### Comparing maximum zone-centre phonon frequency without LO shift, net spin moment per atom and minimum optical phonon frequency across crystals that contain chlorine

The table gives calculated values for 11 crystals that contain chlorine. It shows the maximum zone-centre phonon frequency without LO shift, net spin moment per atom and minimum optical phonon frequency. We used PBE in VASP for all of them.

```
crystal     structure  max. phonon at Γ, no LO shift (cm⁻¹)  net moment per atom (μB)  min. optical phonon at Γ (cm⁻¹)
CrBrCl         P4/nmm                                190.10                      1.33                             -153
K3Mo2Cl9     P6_3/mmc                                340.49                      0.29                              -42
FeCl2          rutile                                275.09                      1.33                               10
RbVCl3       P6_3/mmc                                323.94                      0.60                               19
Rb2MoCl6        Fm-3m                                318.13                      0.22                               29
RbNiCl3      P6_3/mmc                                269.38                      0.40                               34
MnNiCl4          Cmmm                                277.21                      0.50                               35
Cs2CrAgCl6      P-3m1                                293.47                      0.30                               38
Cr2PCl          P-4m2                                374.42                      2.00                               66
LiCrAsCl         P3m1                                313.87                      0.75                              100
CeClO          P4/nmm                                402.30                      0.33                              102
```

Of all the crystals, Cr2PCl has the largest net spin moment per atom (2.00 μB). Rb2MoCl6 has the smallest net spin moment per atom (0.22 μB). There is no clear trend between net spin moment per atom and maximum zone-centre phonon frequency without LO shift in this set of crystals. Taking only the 4 crystals that contain chromium, the mean net spin moment per atom is 1.09 μB. Taking all the others, it is 0.52 μB. Some frequencies in the table are negative. These are imaginary frequencies. They show that the structure is not stable in this form.